Crystals of three elements: Fermi velocity, density and mean nearest-neighbour distance

Values of Fermi velocity, density and mean nearest-neighbour distance are given for 7 crystals of three elements. All were calculated with PW91 in GPAW 26.7.0.

| crystal | structure | mean Fermi velocity (×10⁵ m/s) | density (g/cm³) | mean nearest-neighbour distance (Å) |
|---|---|---|---|---|
| TiVC2 | P4/mmm | 4.165 | 5.320 | 2.12 |
| InCuO2 | P-6m2 | 2.591 | 6.370 | 2.19 |
| VNi2Si | Pmm2 | 2.598 | 6.962 | 2.45 |
| TiTaC2 | P4/mmm | 6.686 | 9.767 | 2.20 |
| TaVGe2 | Pmm2 | 4.134 | 9.846 | 2.65 |
| ZrTaC2 | P4/mmm | 7.448 | 10.250 | 2.28 |
| HfTaC2 | P4/mmm | 7.810 | 13.431 | 2.27 |

The table shows a tendency for the Fermi velocity to be higher in crystals whose density is higher. Against the trend, VNi2Si, although its density (6.962 g/cm³) is higher than that of TiVC2 (5.320 g/cm³), has a Fermi velocity of 2.598 ×10⁵ m/s, which is lower than the 4.165 ×10⁵ m/s of TiVC2. Although TiTaC2 and TaVGe2 are close in density, at 9.767 g/cm³ and 9.846 g/cm³, they differ clearly in Fermi velocity, at 6.686 ×10⁵ m/s and 4.134 ×10⁵ m/s. Replacing one element by the next member of its group raises the Fermi velocity at every step: TiTaC2 6.686 ×10⁵ m/s, ZrTaC2 7.448 ×10⁵ m/s, HfTaC2 7.810 ×10⁵ m/s.